For 10 crystals that contain manganese, the formation energy, net spin moment per atom and volume per atom given below were calculated at the PBE+U level using VASP.

```
crystal        structure  formation energy (eV/atom)  net moment per atom (μB)  volume per atom (Å³)
MnAlInO4            Imma                       -2.47                       0.0                  11.9
Ti2Mn2Sb2O11        C2/m                       -2.33                       0.4                  12.1
Ca7MnRh2O12          R32                       -2.67                       0.1                  12.6
Sr2GdMn3O8        P4/mmm                       -2.71                       1.4                  12.9
Mn2FeF10              Pc                       -2.57                       0.9                  13.9
RbNa2MnF5         P4/mbm                       -2.81                       0.6                  16.2
SrMnSnO4      P2_12_12_1                       -2.32                       0.0                  16.5
MnSiO4             P2_13                       -2.21                       0.5                  17.8
K3MnPdO4            Cmcm                       -1.61                       0.0                  18.4
Eu3MnAg5             R-3                       -0.11                       0.0                  25.4
```

Net spin moment per atom and formation energy broadly run against each other in this set, with a larger net spin moment per atom usually matched by a lower formation energy. The tendency does not hold for MnSiO4 and MnAlInO4. Although MnSiO4 has a larger net spin moment per atom (0.5 μB, against 0.0 μB for MnAlInO4), its formation energy of -2.21 eV/atom is higher than the -2.47 eV/atom of MnAlInO4.